# Computed distance to the site's neighbours, maximum gap near the Fermi level and change in volume per atom for a set of point defects in crystals that contain gallium

Listed: distance to the site's neighbours, maximum gap near the Fermi level and change in volume per atom of 8 point defects in crystals that contain gallium. All values were calculated with PBE+D3 in GPAW.

| crystal | crystal structure | defect | mean distance to neighbours (Å) | max. gap near the Fermi level (eV) | change in volume (%) |
|---|---|---|---|---|---|
| GaP | zinc blende | Pb-doped, cell of 32 atoms | 2.660 | 0.8 | 2.8 |
| GaAlN2 | R-3m | 12.5% C | 2.093 | 1.4 | 1.8 |
| Ga4AsP3 | R-3m | Si-doped, cell of 32 atoms | 2.388 | 0.3 | −0.4 |
| AlGa2N3 | P3m1 | S-doped, cell of 24 atoms | 2.301 | 1.5 | 5.6 |
| Ga2SeS | R3m | 12.5% Cd | 2.534 | 0.6 | 0.8 |
| Ga2AsP | R3m | 14.3% Te | 2.691 | 0.7 | 2.8 |
| GaAlP2 | P3m1 | 4.17% Se | 2.532 | 1.2 | 0.8 |
| GaN | wurtzite | P-doped, cell of 36 atoms | 2.244 | 1.3 | 3.4 |

S-doped AlGa2N3 has the largest change in volume per atom (5.6 %) and Si-doped Ga4AsP3 the smallest change in volume per atom (−0.4 %). Crystals with a larger change in volume per atom mostly have a larger maximum gap near the Fermi level as well. An exception is Ga2AsP with 14.3% Te: its change in volume per atom is larger than that of GaAlP2 with 4.17% Se (2.8 % against 0.8 %), yet its maximum gap near the Fermi level is smaller (0.7 eV against 1.2 eV).